Listed: Drude plasma energy and density of 14 crystals that contain cadmium. All values were calculated with PBEsol in VASP.

```
crystal	structure	Drude plasma energy (eV)	density (g/cm³)
ZnCd	Fd-3m	11.07	8.12
Zn3Cd	Imm2	8.77	7.94
CdHg2	P6/mmm	8.69	12.38
ZnCd3	Immm	7.64	8.19
InCdGe	half-Heusler	7.32	6.79
MgCd	Pmma	6.93	5.55
BeCd5	R32	6.90	8.36
MgCd5	P-62m	6.49	7.86
MgCd	Amm2	5.43	5.52
ZrAlCd2	Heusler	5.37	7.25
HfCd3	I4/mmm	4.75	10.52
Cd3PdN	Pm-3m	4.63	8.65
NaCdSi	P4/nmm	4.60	4.03
BaCdPt	P-6m2	3.74	8.85
```

In this set, the Drude plasma energy and the density appear unrelated.